**Calculated ionisation energy, electron affinity and band gap for sheets that contain sulfur**

This table holds calculated values of the ionisation energy, electron affinity and band gap for 6 sheets that contain sulfur. The calculations were done in GPAW at the LDA level. All structures had first been relaxed with rev-vdW-DF2, and the calculations were then done on those structures.

\begin{tabular}{lrrrr}
\hline
crystal & form & ionisation energy (eV) & electron affinity (eV) & band gap (eV) \\
\hline
PdS2 & 2 layers & 5.469 & 4.94 & 0.53 \\
WS2 & 2 layers & 5.580 & 4.21 & 1.38 \\
MoS2 & 2 layers & 5.735 & 4.50 & 1.23 \\
PtS2 & 2 layers & 5.831 & 5.07 & 0.76 \\
WMoS4 & 2 layers & 5.662 & 4.45 & 1.21 \\
PtSnS4 & 3 layers & 6.165 & 5.40 & 0.77 \\
\hline
\end{tabular}

Crystals with a larger band gap mostly have a smaller electron affinity, although this is a tendency rather than a strict rule. Compare PtSnS4 with PdS2. Although the band gap of PtSnS4 (0.77 eV) is larger than that of PdS2 (0.53 eV), the electron affinity of PtSnS4 (5.40 eV) is larger than that of PdS2 (4.94 eV). Among these crystals, WS2 has the largest band gap, at 1.38 eV, and PdS2 the smallest band gap, at 0.53 eV.